### Calculated minimum direct gaps for crystals that contain lithium

Using FLEUR with PBE, we computed the minimum direct gaps of 19 crystals that contain lithium. The table gives the values. All calculations started from structures that had been relaxed with PBEsol. The mean atomic mass was not a result of the calculations. It follows from the formula.

```
crystal                    minimum direct gap (eV)  mean atomic mass (u)
Li2AgSb (F-43m)                                0.3                    61
Li2WPbO6 (P4/m)                                0.3                    50
Li3Bi (P6_3/mmc)                               0.9                    57
LiCu3O2 (R-3m)                                 1.3                    38
LiCuBrCl (P3m1)                                1.4                    46
Li3Ag3BrCl5 (P3m1)                             1.6                    50
Li3Ag3I5Br (P3m1)                              1.6                    88
LiSbSeO (R3m)                                  1.9                    56
Cs2LiSbI6 (Fm-3m)                              2.2                   116
LiTa2AgO6 (R3)                                 2.3                    57
LiMgN (Pnma)                                   2.4                    15
Li2ScInO4 (I-4m2)                              3.5                    30
Li2HCl (R-3m)                                  4.1                    13
Li2WO4 (spinel)                                4.7                    37
Li2O (antifluorite)                            5.4                    10
LiZnF3 (cubic perovskite)                      5.5                    26
Li4BrCl3 (C2/m)                                5.7                    27
Li5BrCl4 (Immm)                                5.7                    26
LiCl (wurtzite)                                6.1                    21
```

As a tendency, a higher mean atomic mass went with a smaller minimum direct gap in this table. Comparing Cs2LiSbI6 with Li2WPbO6 gave an exception. Cs2LiSbI6 had a higher mean atomic mass, 116 u against 50 u, and still a minimum direct gap that was larger, 2.2 eV against 0.3 eV. We saw the same kind of deviation for LiTa2AgO6 and LiCu3O2. Here LiTa2AgO6 showed the higher mean atomic mass (57 u, compared with 38 u for LiCu3O2), but the minimum direct gap computed for LiTa2AgO6, 2.3 eV, was larger than the 1.3 eV computed for LiCu3O2.